Calculated Grüneisen parameter, bulk modulus and entropy at 298 K of crystals that contain cobalt

The table below gives the Grüneisen parameter, bulk modulus and entropy at 298 K of 7 crystals that contain cobalt, as calculated with PBEsol in VASP.

<table>
<tr><th>crystal</th><th>structure</th><th>Grüneisen parameter at 300 K</th><th>bulk modulus (GPa)</th><th>entropy at 298 K (J/(K·mol of atoms))</th></tr>
<tr><td>CoSe2</td><td>Pnnm</td><td>1.46</td><td>128.07</td><td>30.57</td></tr>
<tr><td>CoTe2</td><td>Pnnm</td><td>1.49</td><td>101.75</td><td>36.01</td></tr>
<tr><td>TiCoSi</td><td>Pnma</td><td>1.52</td><td>197.33</td><td>22.79</td></tr>
<tr><td>ZrCoAs</td><td>half-Heusler</td><td>1.61</td><td>167.95</td><td>27.50</td></tr>
<tr><td>HfCo2Si2</td><td>I4/mmm</td><td>1.71</td><td>206.97</td><td>24.40</td></tr>
<tr><td>Al3Co2Rh</td><td>P-3m1</td><td>1.77</td><td>199.00</td><td>22.94</td></tr>
<tr><td>CoW2B2</td><td>Immm</td><td>1.77</td><td>360.30</td><td>20.43</td></tr>
</table>

Where the Grüneisen parameter is larger, the bulk modulus is mostly higher too. Against this tendency, CoTe2 has a larger Grüneisen parameter than CoSe2 (1.49 against 1.46) and still a lower bulk modulus (101.75 GPa against 128.07 GPa). The bulk modulus is highest for CoW2B2 (360.30 GPa) and lowest for CoTe2 (101.75 GPa).